This entry gives the calculated change in volume per atom and maximum gap near the Fermi level for 10 point defects in crystals that contain tantalum, obtained with r2SCAN in VASP.

```json
[
  {"crystal": "TaInO4", "crystal structure": "P2/c", "defect": "Ir-doped, cell of 24 atoms", "change in volume (%)": -0.4, "max. gap near the Fermi level (eV)": 1.719},
  {"crystal": "TaCd2SbAs4", "crystal structure": "Pmm2", "defect": "S-doped, cell of 32 atoms", "change in volume (%)": -1.8, "max. gap near the Fermi level (eV)": 0.274},
  {"crystal": "Ta2O5", "crystal structure": "Cmmm", "defect": "20% H", "change in volume (%)": -7.6, "max. gap near the Fermi level (eV)": 2.595},
  {"crystal": "TaNb3Al4O16", "crystal structure": "Immm", "defect": "Sc-doped, cell of 24 atoms", "change in volume (%)": 3.8, "max. gap near the Fermi level (eV)": 2.199},
  {"crystal": "TaAlPb2O6", "crystal structure": "Pmm2", "defect": "16.7% F", "change in volume (%)": 3.1, "max. gap near the Fermi level (eV)": 2.168},
  {"crystal": "LiTaO3", "crystal structure": "R3c", "defect": "Hf-doped, cell of 40 atoms", "change in volume (%)": 2.7, "max. gap near the Fermi level (eV)": 3.723},
  {"crystal": "Y2TaNbO8", "crystal structure": "C2", "defect": "6.25% P", "change in volume (%)": 7.2, "max. gap near the Fermi level (eV)": 1.238},
  {"crystal": "Sc2TaNbO8", "crystal structure": "Immm", "defect": "4.17% N", "change in volume (%)": 0.6, "max. gap near the Fermi level (eV)": 1.284},
  {"crystal": "TaAlO4", "crystal structure": "Pbcn", "defect": "3.12% Cl", "change in volume (%)": 2.1, "max. gap near the Fermi level (eV)": 3.740},
  {"crystal": "ScTaO4", "crystal structure": "P2_1", "defect": "6.25% N", "change in volume (%)": 1.0, "max. gap near the Fermi level (eV)": 2.006}
]
```

In these crystals, the maximum gap near the Fermi level does not follow the change in volume per atom in any clear way.